## Calculated values of density and mean nearest-neighbour distance for crystals that contain arsenic

For 14 crystals that contain arsenic, the density and mean nearest-neighbour distance were calculated with PBEsol, using GPAW 26.7.0, and are given in the following table. The column of mean atomic masses does not derive from the calculations. It follows from the composition given by the formula.

| crystal | structure | density (g/cm³) | mean atomic mass (u) | mean nearest-neighbour distance (Å) |
|---|---|---|---|---|
| CoAsO3 | P4mm | 5.84 | 36.37 | 1.89 |
| Au4AsF | P-43m | 10.24 | 146.97 | 2.23 |
| Ga3AsP2 | P3m1 | 4.48 | 57.67 | 2.39 |
| ZnGeAs2 | Aem2 | 5.31 | 71.96 | 2.42 |
| ZnSnAs2 | I-42d | 5.54 | 83.48 | 2.49 |
| AlIn3As4 | Pmm2 | 5.23 | 83.89 | 2.54 |
| AlIn2SbAs2 | P3m1 | 5.17 | 88.04 | 2.58 |
| AlIn2Sb2As | P3m1 | 5.24 | 95.84 | 2.63 |
| RbCd2AsSe | I-4m2 | 4.69 | 92.84 | 2.73 |
| Rb2VAsP | Immm | 3.98 | 65.55 | 2.75 |
| Li2Mg2BiAs | P-4m2 | 4.27 | 57.73 | 2.75 |
| KZnAs | P-6m2 | 3.83 | 59.80 | 2.79 |
| Ba4As3 | I-43d | 5.37 | 110.58 | 3.28 |
| Rb3As | P6_3/mmc | 3.29 | 82.83 | 3.49 |

The largest mean nearest-neighbour distance in the table belongs to Rb3As, with 3.49 Å, and the smallest to CoAsO3, with 1.89 Å. The density and the mean nearest-neighbour distance tend to move in opposite directions across the table. Of Ba4As3 and Ga3AsP2, it is Ba4As3 that has the higher density (5.37 g/cm³, against 4.48 g/cm³ for Ga3AsP2). Its mean nearest-neighbour distance, however, is larger: 3.28 Å against 2.39 Å. A similar density does not imply a similar mean nearest-neighbour distance. For ZnGeAs2 and Ba4As3 the density is 5.31 g/cm³ and 5.37 g/cm³, while the mean nearest-neighbour distance is 2.42 Å and 3.28 Å.